**Maximum atomic spin moment, distance to the site's neighbours and change in volume per atom of point defects in crystals that contain selenium**

Here we look at 17 point defects in crystals that contain selenium. For each of them the table gives the maximum atomic spin moment, distance to the site's neighbours and change in volume per atom, calculated with PBE in VASP.

| crystal | crystal structure | defect | max. spin moment of an atom (μB) | mean distance to neighbours (Å) | change in volume (%) |
|---|---|---|---|---|---|
| Mn3CdSe4 | P3m1 | 6.25% Bi, +2.4% biaxial strain in the (0001) plane | 4.389 | 2.8100 | 0.98 |
| Ti3SeS2 | P-6m2 | Mn-doped, cell of 24 atoms | 3.366 | 2.5602 | 0.21 |
| MgZnSeS | P3m1 | 25% Fe | 3.337 | 2.4377 | -0.37 |
| Zn2SeS | P3m1 | Fe-doped, +3% biaxial strain in the (0001) plane, cell of 36 atoms | 3.330 | 2.4304 | -0.16 |
| NaCrSe2 | R-3m | Ti-doped, cell of 28 atoms | 3.038 | 2.6286 | 0.79 |
| Cr2CuSe4 | spinel | In-doped, cell of 28 atoms | 2.924 | 2.5931 | 4.12 |
| FeSe | NiAs type | 6.25% As | 2.413 | 2.5220 | -0.34 |
| InCuSe2 | I-42d | 25% Ti | 0.767 | 2.5019 | -2.16 |
| Mg2Se3C2O3 | C2 | F-doped, cell of 30 atoms | 0.400 | 1.5044 | 0.69 |
| BaTiH2Se2 | Pmm2 | Cl-doped, cell of 24 atoms | 0.290 | 2.9457 | 0.45 |
| Li4SeS | R-3m | P-doped, cell of 24 atoms | 0.280 | 2.5469 | 1.34 |
| MgZnSe2 | R-3m | Cu-doped, cell of 28 atoms | 0.274 | 2.6663 | -0.66 |
| Mg2SeS | P3m1 | P-doped, cell of 36 atoms | 0.263 | 2.5312 | -0.21 |
| GeSeS | Cc | 25% Ga | 0.261 | 2.3896 | -3.71 |
| Sr2SeS | P4/mmm | Sb-doped, cell of 32 atoms | 0.249 | 3.1977 | 1.66 |
| Bi2SeO2 | I4/mmm | P-doped, cell of 25 atoms | 0.231 | 3.5677 | -0.16 |
| SnSe2O6 | Pa-3 | In-doped, cell of 36 atoms | 0.054 | 2.1745 | 1.74 |

Among the crystals in the table, Mn3CdSe4 with 6.25% Bi has the largest maximum atomic spin moment (4.389 μB), and In-doped SnSe2O6 has the smallest maximum atomic spin moment (0.054 μB). The maximum atomic spin moment and the distance to the site's neighbours seem to vary independently of each other in this table. Among the crystals, 3 contain oxygen. Their mean maximum atomic spin moment is 0.228 μB, against 1.799 μB for the other crystals.